The table below lists the Young's modulus and volume per atom of 9 crystals of three elements, calculated with PET-OMat-S in UPET.

| crystal | Young's modulus (GPa) | volume per atom (Å³) |
|---|---|---|
| NbV4C5 (I4/mmm) | 456 | 9.59 |
| FeNiP (Pm) | 208 | 11.03 |
| HfSiN2 (P4/mmm) | 175 | 11.25 |
| VCoSi2 (Pmmm) | 104 | 11.83 |
| Y3Sc4N7 (Cm) | 310 | 12.95 |
| YMg3Si2 (P6/mmm) | 84 | 20.65 |
| Li8Te3S (Pm-3m) | 47 | 20.99 |
| Zn2SeS (P-4m2) | 79 | 21.87 |
| MnCdS2 (Cm) | 43 | 24.02 |

We can see a general tendency here: where the Young's modulus is higher, the volume per atom is mostly smaller. Looking closely, Y3Sc4N7 and HfSiN2 do not fit the pattern. The Young's modulus is 310 GPa for Y3Sc4N7 and 175 GPa for HfSiN2, while the volume per atom is 12.95 Å³ for Y3Sc4N7 and 11.25 Å³ for HfSiN2, so the volume per atom of Y3Sc4N7 is larger. The Young's modulus ranges from 43 GPa for MnCdS2 up to 456 GPa for NbV4C5. The 3 crystals that contain sulfur have a mean Young's modulus of 56 GPa, while the remaining ones average 223 GPa.